**Minimum direct gap, minimum optical phonon frequency and maximum zone-centre phonon frequency without LO shift of crystals that contain gallium**

This table holds calculated minimum direct gap, minimum optical phonon frequency and maximum zone-centre phonon frequency without LO shift for 10 crystals that contain gallium. The calculations used LDA and were run in GPAW.

| crystal | structure | minimum direct gap (eV) | min. optical phonon at Γ (cm⁻¹) | max. phonon at Γ, no LO shift (cm⁻¹) |
|---|---|---|---|---|
| NbGaO4 | P2/c | 3.335 | 137 | 831 |
| NaGaF4 | R-3m | 4.804 | 112 | 593 |
| Al2GaAs3 | I-4m2 | 1.254 | 79 | 390 |
| Ga4SbAs2P | P-42m | 0.172 | 67 | 340 |
| GaInP2 | P3m1 | 0.631 | 60 | 365 |
| GaCuTeSe | I2_12_12_1 | 0.155 | 59 | 233 |
| Ga2TeSe | R3m | 0.225 | 51 | 299 |
| AlGaInAs3 | P3m1 | 0.212 | 45 | 366 |
| GaInSe2 | P-3m1 | 0.384 | 18 | 276 |
| GaP | P6_3/mmc | 0.654 | -132 | 468 |

Crystals with a higher maximum zone-centre phonon frequency without LO shift mostly have a larger minimum direct gap as well. An exception: Ga4SbAs2P has a higher maximum zone-centre phonon frequency without LO shift than GaInSe2 (340 cm⁻¹ against 276 cm⁻¹), yet its minimum direct gap of 0.172 eV is smaller than the 0.384 eV of GaInSe2. NaGaF4 has the largest minimum direct gap in the table, at 4.804 eV. GaCuTeSe has the smallest, at 0.155 eV. Phonon frequencies are listed in the table. Any negative value denotes an imaginary frequency. This indicates that the structure is unstable in its present form. Whether every crystal here can be made is not shown by these calculations. Some are known only on paper.